## Crystals that contain neodymium: net spin moment per atom and density of states near the Fermi level

This file holds net spin moment per atom and density of states near the Fermi level for 9 crystals that contain neodymium. The values come from r2SCAN+rVV10 calculations run in VASP 6.6.1. The crystal structures were relaxed with PBEsol before these calculations. The mean atomic mass is given by the formula of each crystal. It is not a result of the calculations.

<table>
<tr><th>crystal</th><th>net moment per atom (μB)</th><th>DOS within 0.2 eV of the Fermi level (states/eV per atom)</th><th>mean atomic mass (u)</th></tr>
<tr><td>NdVO3 (cubic perovskite)</td><td>1.0</td><td>1.4</td><td>49</td></tr>
<tr><td>NdIrO3 (cubic perovskite)</td><td>0.7</td><td>1.3</td><td>77</td></tr>
<tr><td>Nd2CuO4 (I4/mmm)</td><td>0.8</td><td>0.4</td><td>59</td></tr>
<tr><td>NdMnO3 (cubic perovskite)</td><td>1.4</td><td>1.4</td><td>49</td></tr>
<tr><td>Nd2CrFeO6 (P4/mmm)</td><td>1.4</td><td>1.2</td><td>49</td></tr>
<tr><td>NdCrO3 (cubic perovskite)</td><td>1.2</td><td>1.5</td><td>49</td></tr>
<tr><td>NdCoO3 (cubic perovskite)</td><td>0.0</td><td>2.6</td><td>50</td></tr>
<tr><td>Nd2PdO4 (I4/mmm)</td><td>0.0</td><td>2.4</td><td>66</td></tr>
<tr><td>NdNiO3 (cubic perovskite)</td><td>0.8</td><td>1.4</td><td>50</td></tr>
</table>

Crystals with a larger net spin moment per atom mostly have a lower mean atomic mass. There are exceptions. Compare NdIrO3 and NdCoO3. NdIrO3 has the larger net spin moment per atom, 0.7 μB against 0.0 μB. But its mean atomic mass is higher, 77 u against 50 u.